### Calculated formation energies of crystals that contain lutetium

Consider the following 13 crystals that contain lutetium. Their formation energies were calculated using VASP at the PBEsol level, and the results are given in the table. Unlike the other columns, the mean atomic mass needs no calculation beyond the formula itself.

```
crystal             formation energy (eV/atom)  mean atomic mass (u)
LuScZr2O7 (Imma)                         -3.47                    47
LuIr (CsCl type)                         -0.89                   184
LuPtSi (Pnma)                            -1.23                   133
LuI2 (fluorite)                          -1.03                   143
LuPb2AsO6 (P4/mmm)                       -1.64                    76
LuScSi2O7 (C2/m)                         -3.29                    35
LuYGa2In4 (Pmm2)                         -0.45                   108
Lu2Cl3F3 (P-6m2)                         -2.78                    64
LuMn6Sn6 (P6/mmm)                        -0.18                    94
LuRe6Sn6 (P6/mmm)                         0.21                   154
LuPO3 (R-3c)                             -2.11                    51
Lu2AlFeO6 (I4/m)                         -2.76                    53
Lu4PN3 (Pm-3m)                           -1.63                    97
```

- Crystals with a higher mean atomic mass tend, on the whole, to have a higher formation energy as well.
- Compare LuPtSi with LuMn6Sn6. The mean atomic mass of LuPtSi is higher (133 u against 94 u), while its formation energy is lower (-1.23 eV/atom against -0.18 eV/atom).
- Of all the crystals listed, LuRe6Sn6 has the highest formation energy (0.21 eV/atom) and LuScZr2O7 the lowest (-3.47 eV/atom).